### Calculated surface energy and band gap for films that contain selenium

The following data cover 9 films that contain selenium. For each, the table gives the surface energy and band gap, calculated with PBEsol in CP2K 2026.2.

```
crystal            crystal structure    film  surface energy (J/m²)  band gap (eV)
MgZn3Se2S2(11-20)               P3m1   3.9 Å                   0.35          2.991
ZnHgSeS(11-20)                  P3m1   4.0 Å                   0.20          2.182
GeSb2Se4(11-20)                 R-3m   3.8 Å                   0.11          1.163
Sn3Te2Se(11-20)                P-3m1   4.4 Å                   0.27          0.873
LiAsSe2(110)                    C2/m  10.9 Å                   0.21          0.449
Pb5TeSe2S2(100)                 I4mm   6.5 Å                   0.50          0.307
Bi2Se(10-10)                   P-3m1   3.6 Å                   0.41          0.000
LaSe(110)                  rock salt   8.5 Å                   0.97          0.000
PdSe2(100)                      Pa-3   9.5 Å                   0.36          0.000
```

As a rule, crystals with a larger band gap have a lower surface energy, though the tendency is not strict. One exception is MgZn3Se2S2(11-20). Its band gap is larger than that of GeSb2Se4(11-20) (2.991 eV against 1.163 eV), yet its surface energy is higher (0.35 J/m² against 0.11 J/m²). The highest surface energy in the table belongs to LaSe(110) (0.97 J/m²). The lowest surface energy belongs to GeSb2Se4(11-20) (0.11 J/m²).